## Crystals that contain potassium: transverse speed of sound, elastic constant C12, c-axis thermal expansion coefficient at 300 K and elastic constant C13

Below are the transverse speed of sound, elastic constant C12, c-axis thermal expansion coefficient at 300 K and elastic constant C13 of 12 crystals that contain potassium. All values come from PET-OMAD-S calculations run in UPET 0.3.1.

| crystal | structure | transverse speed of sound (km/s) | C12 (GPa) | c-axis thermal expansion coefficient at 300 K (×10⁻⁶/K) | C13 (GPa) |
|---|---|---|---|---|---|
| KScO2 | R-3m | 4.221 | 62.23 | 15 | 40.31 |
| KNbO3 | R3m | 3.042 | 89.92 | 1 | 65.89 |
| KZnP | P6_3/mmc | 2.919 | 33.77 | -5 | 11.99 |
| KYSe2 | R-3m | 2.405 | 20.33 | 6 | 23.42 |
| KCuTe | P6_3/mmc | 2.072 | 34.54 | 52 | 9.73 |
| KLiTe | P6_3/mmc | 2.014 | 10.03 | 66 | 9.48 |
| KSnAs | P6_3mc | 1.914 | 18.22 | 32 | 16.73 |
| K4ZnAsP | R3m | 1.800 | 10.50 | 8 | 7.58 |
| KZnSb | P4/nmm | 1.776 | 11.97 | 64 | 15.82 |
| KNaTe | P4/nmm | 1.720 | 5.54 | 24 | 12.87 |
| KSnBi | P6_3mc | 1.430 | 15.20 | 54 | 11.85 |
| K2HgSnTe4 | I-42m | 1.236 | 15.21 | 31 | 6.25 |

Crystals with a higher elastic constant C12 mostly have a higher transverse speed of sound as well, though not in every case. Against this trend, K2HgSnTe4 has a higher elastic constant C12 than KLiTe (15.21 GPa and 10.03 GPa), but its transverse speed of sound of 1.236 km/s is lower than the 2.014 km/s of KLiTe. For elastic constant C12, the range runs from 5.54 GPa for KNaTe up to 89.92 GPa for KNbO3.